This table contains 6 crystals of space group P2_1 that contain oxygen. Their minimum direct gaps were not taken from experiment but calculated with HSE06 in the unnamed code. The geometries are those obtained from an earlier relaxation with PBEsol. The mean atomic mass is not a calculated result but follows directly from the chemical formula.

```
crystal  minimum direct gap (eV)  mean atomic mass (u)
LuTaO4                     4.932                  70.0
LaTaO4                     4.118                  64.0
YTaO4                      4.909                  55.6
ScTaO4                     4.750                  48.3
NbAlO4                     4.211                  30.6
CsPH2O4                    7.253                  28.7
```

No clear relation between the minimum direct gap and the mean atomic mass is seen in this table. The largest minimum direct gap in the table is found for CsPH2O4 (7.253 eV), the smallest for LaTaO4 (4.118 eV).